Calculated effective hole masses for crystals that contain selenium

This file holds effective hole masses for 11 crystals that contain selenium. The values come from r2SCAN calculations run in GPAW. The structures used here come from an earlier relaxation with PBE. Note on mean atomic mass: it is derived from the formula alone.

<table>
<tr><th>crystal</th><th>hole mass (mₑ)</th><th>mean atomic mass (u)</th></tr>
<tr><td>Ge6SnTe6Se (Cm)</td><td>0.178</td><td>100</td></tr>
<tr><td>Mn2Cd4Te3Se3 (Pm)</td><td>0.236</td><td>98</td></tr>
<tr><td>LiBiSe2 (P4mm)</td><td>0.149</td><td>93</td></tr>
<tr><td>SnSe2 (I-42d)</td><td>0.561</td><td>92</td></tr>
<tr><td>CsKSe3 (Cmc2_1)</td><td>2.570</td><td>82</td></tr>
<tr><td>GeSe2 (I-42d)</td><td>0.524</td><td>77</td></tr>
<tr><td>ZnSe (P6_3mc)</td><td>0.296</td><td>72</td></tr>
<tr><td>GaCuSeS (I2_12_12_1)</td><td>0.295</td><td>61</td></tr>
<tr><td>LiAsSe2 (Cc)</td><td>0.586</td><td>60</td></tr>
<tr><td>LiPSe2 (Cc)</td><td>0.574</td><td>49</td></tr>
<tr><td>Al2SeS (Pmn2_1)</td><td>0.975</td><td>41</td></tr>
</table>

Among these crystals, the effective hole mass of CsKSe3 is largest, at 2.570 mₑ. The effective hole mass of LiBiSe2 is smallest, at 0.149 mₑ. Crystals with a larger effective hole mass mostly have a lower mean atomic mass. There are exceptions. Compare SnSe2 and GaCuSeS. SnSe2 has the larger effective hole mass, 0.561 mₑ against 0.295 mₑ. But its mean atomic mass is higher, 92 u against 61 u.